Results for crystals of space group I4_1/amd that contain oxygen: volume per atom and density

The table lists the volume per atom and density of 11 crystals of space group I4_1/amd that contain oxygen, which I calculated with PET-OMat-S in UPET 0.3.1. The mean atomic mass is taken from the formula and is not an output of the calculations.

| crystal | mean atomic mass (u) | volume per atom (Å³) | density (g/cm³) |
|---|---|---|---|
| SrCu2O2 | 49.34 | 15.00 | 5.46 |
| SnO2 | 50.24 | 14.20 | 5.87 |
| HfSnO4 | 60.20 | 13.24 | 7.55 |
| Fe2PO5 | 27.83 | 11.48 | 4.03 |
| ZrSiO4 | 30.55 | 11.20 | 4.53 |
| SnSiO4 | 35.13 | 10.99 | 5.31 |
| Mn2AlO4 | 28.69 | 10.91 | 4.37 |
| GeO2 | 34.88 | 10.84 | 5.34 |
| LiScO2 | 20.97 | 10.39 | 3.35 |
| MgZnO2 | 30.42 | 9.92 | 5.09 |
| SiO2 | 20.03 | 8.82 | 3.77 |

Broadly, the mean atomic mass rises with the volume per atom across the table, though not in every case. Fe2PO5 and GeO2 go against this. Fe2PO5 has the larger volume per atom of the two (11.48 Å³ against 10.84 Å³), but its mean atomic mass of 27.83 u is lower than the 34.88 u of GeO2.